Calculations with revPBE in SIESTA give the formation energy and volume per atom of the 8 crystals that contain iridium shown in the table.

```
crystal,structure,formation energy (eV/atom),volume per atom (Å³)
PdIr3Si3Ge,Pm,-0.58,15.267
Al2Ni2CuIr,P-4m2,-0.10,15.639
TiIrO3,R3c,-1.54,11.137
NiIrSi,P6_3/mmc,-0.46,12.499
Pt2Ir2Si3Ge,Pm,-0.59,15.416
ZrIr,CsCl type,-0.80,18.108
Ir4Si3Ge,Pm,-0.56,14.991
Al2CuPt2Ir,P-4m2,-0.28,17.484
```

Here formation energy gives no clear indication of volume per atom. ZrIr has the largest volume per atom in the table, at 18.108 Å³, and TiIrO3 the smallest, at 11.137 Å³.